Films that contain lanthanum and their calculated electron affinity and minimum direct gap

All electron affinity and minimum direct gap values for the 13 films that contain lanthanum below were calculated in CP2K 2026.2 at the PBEsol level.

```
crystal	crystal structure	film	electron affinity (eV)	minimum direct gap (eV)
LaLuO3(11-20)	P3m1	3.7 Å	1.55	3.042
La2Zn2SbPO2(100)	–	8 Å, P at the surface	2.12	0.585
LaBiO4(001)	–	10 Å, O at the surface	5.26	0.521
KLaTi2O6(100)	I-42m	10.9 Å	3.81	2.390
LaZnSbO(100)	–	8 Å, Sb at the surface	2.47	0.412
La2MgHfSeO5(11-20)	–	11 Å, Se at the surface	4.17	2.721
LaAlO3(11-20)	R-3c	5.4 Å	2.14	3.857
LaGaO3(100)	Pnma	11.0 Å	3.45	2.648
La2MgHfO6(11-20)	–	11 Å, O at the surface	2.02	3.890
LaCN2Cl(010)	P2_1/m	6.0 Å	2.76	2.982
LaNbO4(001)	I4_1/a	5.7 Å	2.67	4.132
La2Zn2SbAsO2(100)	–	8 Å, As at the surface	2.02	0.751
LaYS3(11-20)	P3m1	9.0 Å	2.72	2.224
```

At one end of the range stands LaBiO4(001), whose electron affinity of 5.26 eV is the largest in the table, and at the other end LaLuO3(11-20), with 1.55 eV. The values give no clear sign that the minimum direct gap depends on the electron affinity here. Although the electron affinity of La2Zn2SbPO2(100) (2.12 eV) is almost equal to that of LaAlO3(11-20) (2.14 eV), their minimum direct gaps differ markedly, at 0.585 eV and 3.857 eV.